Calculations with HSE06 in VASP 6.6.1 gave the band gaps of 8 crystals that contain sulfur. The table shows the results. Before these calculations, the structures were relaxed with a different method, PBE. Unlike the other columns, the mean atomic mass is not computed. It is fixed by the formula.

```
crystal          structure  mean atomic mass (u)  band gap (eV)
Na3Li4AgS4           P-43m                 27.74          3.326
MgS              rock salt                 28.18          3.736
TiSO          half-Heusler                 31.98          0.960
LaHS                P4/nmm                 57.33          0.746
GeSnSeS                 Pm                 75.59          0.451
ZnCdHg8S10            C222                105.16          0.679
Hg2Sn2TeSeS2          Pmm2                113.66          0.000
HgS            zinc blende                116.33          0.317
```

The band gap ranges from 0.000 eV for Hg2Sn2TeSeS2 to 3.736 eV for MgS. Crystals with a higher mean atomic mass mostly have a smaller band gap. MgS and Na3Li4AgS4 break the pattern. The mean atomic mass is 28.18 u for MgS and 27.74 u for Na3Li4AgS4. The band gap is 3.736 eV for MgS and 3.326 eV for Na3Li4AgS4, so that of MgS is larger. We can split the table in two. The 3 crystals that contain mercury average 0.332 eV in band gap. The others average 1.844 eV.